Calculation setup: MACE-MPA-0, code MACE. The table gives density and lattice parameter a for 9 crystals of the ReO3 type. Note on the mass column: it is determined by the formula and involves no calculation.

| crystal | mean atomic mass (u) | density (g/cm³) | a (Å) |
|---|---|---|---|
| AlCl3 | 33.33 | 2.14 | 4.695 |
| LuF3 | 57.99 | 5.02 | 4.248 |
| CoF3 | 28.98 | 3.33 | 3.868 |
| Cu3P | 55.40 | 4.42 | 4.367 |
| ScBr3 | 71.17 | 3.10 | 5.341 |
| ScF3 | 25.49 | 2.50 | 4.077 |
| InF3 | 42.95 | 3.83 | 4.207 |
| AlF3 | 20.99 | 2.89 | 3.642 |
| ScCl3 | 37.83 | 1.99 | 5.014 |

The lattice parameter a of ScBr3 is the largest in the set (5.341 Å), and that of AlF3 is the smallest (3.642 Å). As a rule, lattice parameter a and mean atomic mass go up together here: a larger lattice parameter a mostly comes with a higher mean atomic mass. ScCl3 goes against this: its lattice parameter a is larger than that of LuF3 (5.014 Å against 4.248 Å), yet its mean atomic mass is lower (37.83 u against 57.99 u). The substitution series ScF3 4.077 Å, ScCl3 5.014 Å, ScBr3 5.341 Å shows lattice parameter a rising with every step down the group. The 5 crystals that contain fluorine have a mean lattice parameter a of 4.008 Å, the rest a mean of 4.854 Å.